Mean nearest-neighbour distance, minimum direct gap and electron affinity of films with (10-11) faces

The table lists mean nearest-neighbour distance, minimum direct gap and electron affinity for 6 films with (10-11) faces. All values were calculated with r2SCAN in VASP 6.6.1.

| crystal | crystal structure | film | mean nearest-neighbour distance (Å) | minimum direct gap (eV) | electron affinity (eV) |
|---|---|---|---|---|---|
| CaZn2Sb2(10-11) | P-3m1 | 6.8 Å | 2.73 | 1.09 | 3.46 |
| CaMg2Sb2(10-11) | P-3m1 | 14.2 Å | 2.88 | 1.33 | 3.94 |
| CaZn2P2(10-11) | P-3m1 | 12.3 Å | 2.48 | 1.35 | 3.77 |
| BaCd2P2(10-11) | P-3m1 | 3.4 Å | 2.70 | 1.62 | 2.39 |
| MgAl2C2(10-11) | P-3m1 | 10.5 Å | 2.07 | 2.07 | 1.77 |
| La2SO2(10-11) | P-3m1 | 12.4 Å | 2.50 | 3.34 | 1.74 |

In most cases, the crystal with the larger mean nearest-neighbour distance has the smaller minimum direct gap. CaMg2Sb2(10-11) and CaZn2Sb2(10-11) go against this tendency. CaMg2Sb2(10-11) has the larger mean nearest-neighbour distance of the two (2.88 Å against 2.73 Å). Yet its minimum direct gap is larger: 1.33 eV against 1.09 eV. The largest mean nearest-neighbour distance is found for CaMg2Sb2(10-11), with 2.88 Å. The smallest is found for MgAl2C2(10-11), with 2.07 Å. CaZn2P2(10-11) and La2SO2(10-11) have nearly the same mean nearest-neighbour distance, 2.48 Å and 2.50 Å. Their minimum direct gaps differ clearly: 1.35 eV against 3.34 eV.